# Mean nearest-neighbour distance, band gap and density across a set of crystals of space group P4_2/mnm

This update covers 8 crystals of space group P4_2/mnm, with the mean nearest-neighbour distance, band gap and density of each calculated with PBE in CP2K 2026.2.

```
crystal	mean nearest-neighbour distance (Å)	band gap (eV)	density (g/cm³)
FeF2	2.000	0.627	4.2
In2MoO6	1.990	0.721	6.0
Ga2MoO6	1.942	0.472	5.7
Al2MoO6	1.902	0.723	4.6
PtO2	2.010	0.000	11.0
MgSb2O6	2.051	0.448	5.5
NbO2	2.036	0.000	5.7
MgO	1.983	2.981	2.6
```

Here is the band gap along one group: Al2MoO6 0.723 eV, Ga2MoO6 0.472 eV, In2MoO6 0.721 eV. It neither rises nor falls all the way. As a rough rule here, the larger the mean nearest-neighbour distance, the smaller the band gap. In2MoO6 and Ga2MoO6 go against this. The mean nearest-neighbour distance of In2MoO6 is larger (1.990 Å versus 1.942 Å), but its band gap, 0.721 eV, is larger than the 0.472 eV of Ga2MoO6. With PBE, calculated band gaps tend to come out smaller than measured ones.